### Distance to the site's neighbours, maximum gap near the Fermi level and change in volume per atom computed for a set of silicon-doped crystals

This table collects calculated distance to the site's neighbours, maximum gap near the Fermi level and change in volume per atom for 13 silicon-doped crystals, obtained with PBE in VASP.

```
crystal     crystal structure                      defect  mean distance to neighbours (Å)  max. gap near the Fermi level (eV)  change in volume (%)
Sr2ZnP2                  Ibam  Si-doped, cell of 30 atoms                            2.496                               0.389                 0.832
GaInP2                    R3m  Si-doped, cell of 28 atoms                            2.475                               0.678                 0.388
Al4Sb3P                 P-43m  Si-doped, cell of 32 atoms                            2.460                               0.754                -1.627
Al2GaSb2As               P3m1  Si-doped, cell of 24 atoms                            2.442                               0.201                -2.484
Ga5As3P2                  R3m  Si-doped, cell of 30 atoms                            2.395                               0.371                -0.422
Al5In2P7                  R3m  Si-doped, cell of 42 atoms                            2.344                               0.979                -0.455
Cu3AsS4                Pmn2_1  Si-doped, cell of 32 atoms                            2.169                               1.171                -1.169
MgAlGaO4                  R3m  Si-doped, cell of 28 atoms                            1.907                               1.308                 4.534
CrAl3O6                    R3  Si-doped, cell of 40 atoms                            1.837                               2.202                 0.261
Al2GaN3                    Cm  Si-doped, cell of 24 atoms                            1.798                               2.803                 0.668
AlGa2N3                  P3m1  Si-doped, cell of 24 atoms                            1.797                               2.149                -0.567
Al5GaN6                    R3  Si-doped, cell of 48 atoms                            1.791                               3.477                 0.405
AlGa4B3N8                Pmm2  Si-doped, cell of 32 atoms                            1.759                               2.766                -1.182
```

Of all entries, Si-doped Al5GaN6 has the largest maximum gap near the Fermi level (3.477 eV) and Si-doped Al2GaSb2As the smallest maximum gap near the Fermi level (0.201 eV). A larger maximum gap near the Fermi level mostly goes with a smaller distance to the site's neighbours in this table. An exception appears when Si-doped Sr2ZnP2 is compared with Si-doped Al2GaSb2As. With a maximum gap near the Fermi level of 0.389 eV against 0.201 eV, Si-doped Sr2ZnP2 has the larger maximum gap near the Fermi level, while its distance to the site's neighbours (2.496 Å) is larger than that of Si-doped Al2GaSb2As (2.442 Å). A similar exception appears for Si-doped GaInP2 relative to Si-doped Ga5As3P2. Its maximum gap near the Fermi level is larger (0.678 eV against 0.371 eV), while its distance to the site's neighbours is larger (2.475 Å against 2.395 Å). Averaged over the 4 crystals that contain nitrogen, the maximum gap near the Fermi level is 2.799 eV. The remaining crystals average 0.895 eV.